## Formation energy and Fermi velocity for crystals that contain molybdenum

Below are the formation energy and Fermi velocity of 9 crystals that contain molybdenum, each obtained from a rev-vdW-DF2 calculation in CP2K 2026.2.

| crystal | structure | formation energy (eV/atom) | mean Fermi velocity (×10⁵ m/s) |
|---|---|---|---|
| NbMo2 | I4/mmm | -0.11 | 7.5 |
| AlMo | Cmmm | -0.10 | 6.1 |
| Ta3Mo | Fm-3m | -0.07 | 6.1 |
| MoN | rock salt | -0.20 | 5.9 |
| MoAs2 | I4/mmm | 0.09 | 5.3 |
| MoH | P4_2/mmc | 0.19 | 4.9 |
| RuMoSi | half-Heusler | -0.18 | 3.5 |
| MoAs | I4_1md | -0.09 | 3.3 |
| Pt2Mo | I4/mmm | -0.22 | 2.3 |

MoH has the highest formation energy in the table (0.19 eV/atom), and Pt2Mo has the lowest formation energy (-0.22 eV/atom). The Fermi velocity and the formation energy show no consistent connection here.